### Calculated band gap, formation energy and mean nearest-neighbour distance of crystals that contain oxygen

For 7 crystals that contain oxygen, band gap, formation energy and mean nearest-neighbour distance were computed. The method was LDA, and the program was VASP. The table shows the results.

| crystal | band gap (eV) | formation energy (eV/atom) | mean nearest-neighbour distance (Å) |
|---|---|---|---|
| CsCaHfNbO6 (F-43m) | 2.4 | -3.20 | 2.170 |
| BaNaTa2O6 (P4/mmm) | 0.0 | -3.18 | 2.159 |
| TaNbO5 (I4mm) | 1.2 | -2.93 | 1.894 |
| CaMnO3 (cubic perovskite) | 0.0 | -2.58 | 1.993 |
| KLaZr2O6 (P4/mmm) | 3.0 | -3.60 | 2.200 |
| WMoO5 (I4mm) | 0.0 | -2.18 | 1.861 |
| LaGdO3 (P3m1) | 3.1 | -3.82 | 2.316 |

Sorted by band gap, the crystals show a mostly falling formation energy. A crystal with a larger band gap usually has a lower formation energy. Compare TaNbO5 and BaNaTa2O6. For TaNbO5, the band gap is 1.2 eV, for BaNaTa2O6 it is 0.0 eV. So the band gap of TaNbO5 is larger. But the formation energy of TaNbO5, -2.93 eV/atom, is higher than that of BaNaTa2O6, -3.18 eV/atom.